Listed below are 16 crystals that contain bismuth together with their band gaps, as calculated with HSE06@PBE using GPAW. Structural relaxation preceded these calculations and was performed with PBEsol. Unlike the other columns, the mean atomic mass is obtained from the formula rather than from the calculations.

| crystal | structure | mean atomic mass (u) | band gap (eV) |
|---|---|---|---|
| NaBiSe2 | R-3m | 97 | 1.7 |
| TaBiO4 | P-4m2 | 76 | 2.7 |
| LiBiO2 | I4_1/amd | 62 | 1.1 |
| Ba2TaBiO6 | Fm-3m | 76 | 3.8 |
| GaBiO3 | R-3c | 65 | 3.7 |
| LiNbBi2O6 | Pm | 61 | 3.6 |
| NaBiS2 | R-3m | 74 | 2.1 |
| LiNbAlBiO6 | Pm | 43 | 4.5 |
| LaAl2BiO6 | Imm2 | 50 | 4.4 |
| Sr3BiN | Pm-3m | 97 | 1.1 |
| LuBi2ClO4 | P4/mmm | 87 | 2.4 |
| LaAl2BiO6 | R32 | 50 | 3.9 |
| LaGa2BiO6 | P-3m1 | 58 | 3.3 |
| Ca2TaBiO6 | C2/m | 57 | 3.5 |
| Sn2Bi2O7 | Fd-3m | 70 | 3.8 |
| LaAl2BiO6 | Fm-3m | 50 | 3.8 |

The table shows a tendency for the band gap to be smaller in crystals whose mean atomic mass is higher. The trend does not hold for Ba2TaBiO6 and LaGa2BiO6. Although the mean atomic mass of Ba2TaBiO6 is higher, at 76 u compared with 58 u, its band gap is larger: 3.8 eV against 3.3 eV. The trend also fails for TaBiO4 relative to LiBiO2. Although the mean atomic mass of TaBiO4, at 76 u, is higher than the 62 u of LiBiO2, the band gap of TaBiO4 is larger, with 2.7 eV compared with 1.1 eV. Averaged over the 13 crystals that contain oxygen, the band gap is 3.4 eV. For the remaining crystals the mean is 1.6 eV. With a mean atomic mass of 62 u for LiBiO2 and 61 u for LiNbBi2O6, the two crystals are almost equal in this respect. Their band gap, however, is 1.1 eV and 3.6 eV.